What follows is a table of 6 films with (0001) faces that contain oxygen. The electron affinity, ionisation energy and minimum direct gap given for each were calculated in VASP with PBE. The crystal structures had been relaxed beforehand with another method, PBEsol.

\begin{tabular}{lrrrrr}
\hline
crystal & crystal structure & film & electron affinity (eV) & ionisation energy (eV) & minimum direct gap (eV) \\
\hline
SnO2(0001) & P3\_221 & 6.3 Å & 6.31 & 7.78 & 1.536 \\
In2O3(0001) & R-3c & 19.3 Å & 5.12 & 6.34 & 1.219 \\
CdSnO3(0001) & R-3 & 20.0 Å & 4.94 & 6.36 & 1.430 \\
SiO2(0001) & P3\_121 & 5.5 Å & 4.71 & 8.25 & 3.642 \\
Rh2O3(0001) & R-3c & 6.9 Å & 4.55 & 4.86 & 0.366 \\
Sc2O3(0001) & P-3m1 & 22.2 Å & 3.18 & 6.81 & 4.030 \\
\hline
\end{tabular}

A higher ionisation energy mostly goes together with a larger minimum direct gap in this table, although some crystals depart from this. SnO2(0001) is an exception: its ionisation energy is higher than that of Sc2O3(0001) (7.78 eV against 6.81 eV), yet its minimum direct gap is smaller, 1.536 eV against 4.030 eV. Of all the crystals in the table, Sc2O3(0001) has the largest minimum direct gap, 4.030 eV, and Rh2O3(0001) the smallest, 0.366 eV.